Films that contain sulfur compared by mean nearest-neighbour distance and minimum direct gap

VASP 6.6.1 calculations at the r2SCAN level gave the mean nearest-neighbour distance and minimum direct gap of the 14 films that contain sulfur listed here.

```
crystal            crystal structure    film  mean nearest-neighbour distance (Å)  minimum direct gap (eV)
CaSO4(001)                      Cmcm  10.5 Å                                1.616                    6.921
MgS(001)                   rock salt  15.5 Å                                2.561                    3.758
MgCdSeS(11-20)                  P3m1   6.2 Å                                2.467                    2.771
MgZn3Cd2S6(10-10)               P31m  11.7 Å                                2.345                    2.767
Na3SbS4(001)                   I-43m  17.8 Å                                2.561                    2.505
K2S(111)                antifluorite   4.2 Å                                3.208                    2.505
BaAg2SnS4(010)                  I222   3.6 Å                                2.481                    2.410
Zn2CdSeS2(100)                 I-4m2   5.9 Å                                2.358                    2.265
Zn3SO2(110)                   Cmc2_1  15.3 Å                                2.015                    2.102
Ag2SO4(010)                     Fddd   8.5 Å                                1.730                    1.892
PbS(11-20)                    P6_3mc   8.2 Å                                2.680                    1.736
K2S3(100)                     Cmc2_1  14.3 Å                                2.506                    1.671
Cu2S(001)                   P4_32_12   7.8 Å                                2.214                    1.491
CdHgTeS(11-20)                  P3m1   8.7 Å                                2.573                    1.421
```

Knowing the minimum direct gap of a crystal in this table says little about its mean nearest-neighbour distance.